## Results for crystals of space group P4/mmm (formation energy, lattice parameter a and Fermi velocity)

For this table I ran the unnamed code with PBEsol on 6 crystals of space group P4/mmm and took their formation energy, lattice parameter a and Fermi velocity from the output. Unlike the other columns, the mean atomic mass needs no calculation. The formula determines it.

```
crystal	formation energy (eV/atom)	a (Å)	mean atomic mass (u)	mean Fermi velocity (×10⁵ m/s)
TaPt	-0.668	2.79	188	6.312
TaIr	-0.588	2.85	187	6.476
TaRh	-0.480	2.84	142	6.268
TaAu	-0.080	2.87	189	6.164
Al2SbAs	-0.040	3.89	63	6.294
MnFe3	0.043	2.77	56	2.515
```

Where the formation energy is higher, the Fermi velocity is mostly lower. One case that goes against this is TaIr and TaPt: TaIr has the higher formation energy of the two (-0.588 eV/atom against -0.668 eV/atom), yet its Fermi velocity of 6.476 ×10⁵ m/s is higher than the 6.312 ×10⁵ m/s of TaPt.